Computed shear modulus, Debye temperature and band gap of crystals that contain strontium

For 13 crystals that contain strontium, we calculated shear modulus, Debye temperature and band gap with PBEsol as implemented in GPAW, and the results are collected below. Unlike the other columns, the mean atomic mass needs no calculation, since the formula fixes it.

| crystal | structure | mean atomic mass (u) | shear modulus (GPa) | elastic Debye temperature (K) | band gap (eV) |
|---|---|---|---|---|---|
| Cs5Sr2Sb3 | I4/mmm | 120.51 | 9 | 132 | 0.380 |
| CsSrBr2Cl | Pm | 83.16 | 7 | 134 | 4.376 |
| Sr3BiAs | Pm-3m | 109.35 | 21 | 205 | 0.000 |
| Sr3BiP | Pm-3m | 100.56 | 23 | 224 | 0.000 |
| SrPb3F8 | Pm-3m | 71.77 | 26 | 250 | 4.531 |
| SrPbF4 | R-3m | 61.80 | 28 | 280 | 4.420 |
| Sr3BiN | Pm-3m | 97.17 | 40 | 284 | 0.225 |
| SrCaCd4P4 | C2/m | 70.12 | 37 | 314 | 0.798 |
| SrAl2 | P6/mmm | 47.19 | 26 | 322 | 0.000 |
| SrSi2 | I4_1/amd | 47.93 | 41 | 397 | 0.000 |
| SrCaH4 | Pmc2_1 | 21.96 | 30 | 457 | 2.842 |
| SrCuH3 | cubic perovskite | 30.84 | 47 | 465 | 0.000 |
| SrTi2PbO6 | Fm-3m | 48.65 | 107 | 576 | 1.939 |

The Debye temperature runs from 132 K for Cs5Sr2Sb3 up to 576 K for SrTi2PbO6. The shear modulus and the Debye temperature move in the same direction for most of these crystals, with a higher shear modulus generally meaning a higher Debye temperature.

The tendency does not hold for Sr3BiN compared with SrAl2. Although the shear modulus of Sr3BiN is higher, at 40 GPa against 26 GPa, its Debye temperature of 284 K is lower than the 322 K of SrAl2. Look at Sr3BiN 284 K, Sr3BiP 224 K, Sr3BiAs 205 K: a single element moves down its group, and the Debye temperature goes down every time.